Calculations with PET-OMat-S+D3(BJ), carried out in UPET 0.3.1, provide the outward shift of the neighbours, defect formation energy and maximum shift of a host atom of the 6 point defects in crystals that contain tungsten listed in the table below.

| crystal | crystal structure | defect | mean outward shift of neighbours (Å) | defect formation energy (eV) | max. shift of a host atom (Å) |
|---|---|---|---|---|---|
| WSe2 | P6_3/mmc | W vacancy, −4.5% biaxial strain in the (0001) plane, cell of 23 atoms | -0.07 | 2.560 | 0.073 |
| CrWSe2S2 | P3m1 | S vacancy (next to 3 W), cell of 23 atoms | -0.04 | 3.659 | 0.046 |
| WMoSeS3 | P3m1 | Se vacancy (next to 3 W), cell of 35 atoms | -0.03 | 2.947 | 0.035 |
| W3MoS8 | P-6m2 | S vacancy (site 1 of 4), cell of 47 atoms | -0.03 | 3.555 | 0.043 |
| W2Mo3Se7S3 | Cm | W vacancy (next to 2 S and 4 Se), cell of 29 atoms | -0.02 | 4.787 | 0.257 |
| W2Mo2Se3S5 | P3m1 | Mo vacancy (site 1 of 2), cell of 35 atoms | 0.02 | 6.247 | 0.100 |

Crystals with a higher defect formation energy tend to have a larger outward shift of the neighbours as well, although the relation is not strict. The tendency does not hold for the S vacancy in CrWSe2S2 and the Se vacancy in WMoSeS3. The defect formation energy is 3.659 eV for the S vacancy in CrWSe2S2 and 2.947 eV for the Se vacancy in WMoSeS3, but the outward shift of the neighbours of the S vacancy in CrWSe2S2, -0.04 Å, is smaller than the -0.03 Å of the Se vacancy in WMoSeS3. The outward shift of the neighbours ranges from -0.07 Å for the W vacancy in WSe2 to 0.02 Å for the Mo vacancy in W2Mo2Se3S5.

All defects are neutral, and their energies refer to the exchange of atoms with the pure elements.